# The elastic constant C33 and Young's modulus of crystals of space group P4/mmm

The table lists the elastic constant C33 and Young's modulus of 14 crystals of space group P4/mmm, calculated with MACE-MPA-0 in MACE 0.3.16.

| crystal | C33 (GPa) | Young's modulus (GPa) |
|---|---|---|
| Sr2ZrTiO6 | 304.45 | 236.19 |
| FeCoIr6 | 530.11 | 484.94 |
| Mg2ZrTiO6 | 321.11 | 173.97 |
| K2BrCl | 44.28 | 19.92 |
| Fe5Co3Pt2 | 255.96 | 220.40 |
| Mg4As2Se | 117.34 | 62.37 |
| SrCu3O4 | 56.66 | 87.67 |
| Fe2NiCuPt4 | 254.07 | 221.04 |
| Mn6AlAuC2 | 262.91 | 217.60 |
| Ba2SrBiP | 61.51 | 34.93 |
| La2MnAlO6 | 238.37 | 228.95 |
| LaSc2S4Br | 76.78 | 42.53 |
| TaCrC2 | 549.43 | 389.27 |
| YCd4SbS4 | 71.97 | 50.09 |

- Of all entries, the highest elastic constant C33 belongs to TaCrC2 (549.43 GPa) and the lowest elastic constant C33 to K2BrCl (44.28 GPa).
- A higher Young's modulus tends to go with a higher elastic constant C33, although not in every case.
- La2MnAlO6 has a higher Young's modulus than Mg2ZrTiO6 (228.95 GPa against 173.97 GPa), yet its elastic constant C33 is lower, at 238.37 GPa against 321.11 GPa.
- SrCu3O4 is a further exception when compared with LaSc2S4Br. Its Young's modulus is higher, 87.67 GPa versus 42.53 GPa, but its elastic constant C33 is lower, 56.66 GPa versus 76.78 GPa.

Whether all of these crystals can be prepared is not shown by such calculations, and several exist only in theory.